Below are 9 crystals of four elements with their transverse speed of sound, Young's modulus and bulk modulus. Each value was computed in UPET 0.3.1 at the PET-OMat-S level.

| crystal | transverse speed of sound (km/s) | Young's modulus (GPa) | bulk modulus (GPa) |
|---|---|---|---|
| Ga3InHg2Se8 (C2) | 1.73 | 43 | 29.4 |
| BaCaMg4P4 (P2/m) | 3.65 | 90 | 52.9 |
| CaMgHN (C2) | 4.54 | 122 | 68.9 |
| CoNi2Mo2Si4 (P3m1) | 2.89 | 143 | 171.4 |
| Ta2W3MoN6 (P3m1) | 2.08 | 149 | 263.7 |
| Ni3IrSi2Ge2 (Pm) | 2.70 | 167 | 157.4 |
| Sc2Al3InN6 (C2/m) | 4.71 | 248 | 136.3 |
| CoNiRhRu (Pc) | 3.15 | 273 | 220.0 |
| ZrHf4TiN6 (C2/m) | 3.46 | 344 | 247.1 |

The bulk modulus spans from 29.4 GPa for Ga3InHg2Se8 to 263.7 GPa for Ta2W3MoN6. A higher bulk modulus usually goes with a higher Young's modulus in this table. The trend fails for CoNi2Mo2Si4 against Sc2Al3InN6. Bulk modulus: 171.4 GPa and 136.3 GPa. Young's modulus: 143 GPa and 248 GPa. The Young's modulus of CoNi2Mo2Si4 is lower despite the higher bulk modulus.